PBE calculations in Quantum ESPRESSO 7.5 gave the band gap, electron affinity and ionisation energy listed here for 13 films that contain sulfur. All structures had been relaxed with PBEsol first.

```
crystal          crystal structure                     film  band gap (eV)  electron affinity (eV)  ionisation energy (eV)
Ti2SO3(101)                      –   10 Å, S at the surface            1.6                     5.6                     7.2
VBS4(100)                      I-4                    5.0 Å            0.5                     5.4                     5.9
CdS(001)                 rock salt                   10.8 Å            0.4                     4.7                     5.1
CdSO4(100)                  Pmn2_1                   13.0 Å            3.1                     4.6                     7.6
ZnCdHgS3(11-20)               P3m1                    8.0 Å            1.5                     4.4                     5.9
CdHgTeS(11-20)                 R3m                    8.7 Å            0.9                     4.4                     5.3
SnS(010)                      Pnma                    8.1 Å            1.1                     4.0                     5.1
ZnS(110)               zinc blende                   11.4 Å            2.4                     3.6                     6.0
Mg2TeS(11-20)                    –    9 Å, S at the surface            2.8                     3.3                     6.0
Bi2SO2(100)                 I4/mmm                    7.6 Å            1.7                     3.2                     4.9
NaBiS2(11-20)                 R-3m                    8.1 Å            1.8                     2.9                     4.8
BaSnS2(010)                      –  12 Å, Ba at the surface            1.8                     1.9                     3.7
RbLiS(100)                  P4/nmm                   13.1 Å            2.3                     1.5                     3.8
```

Where the electron affinity is larger, the ionisation energy tends to be higher too. CdS(001) goes against this: its electron affinity is larger than that of ZnS(110) (4.7 eV against 3.6 eV), yet its ionisation energy is lower (5.1 eV against 6.0 eV).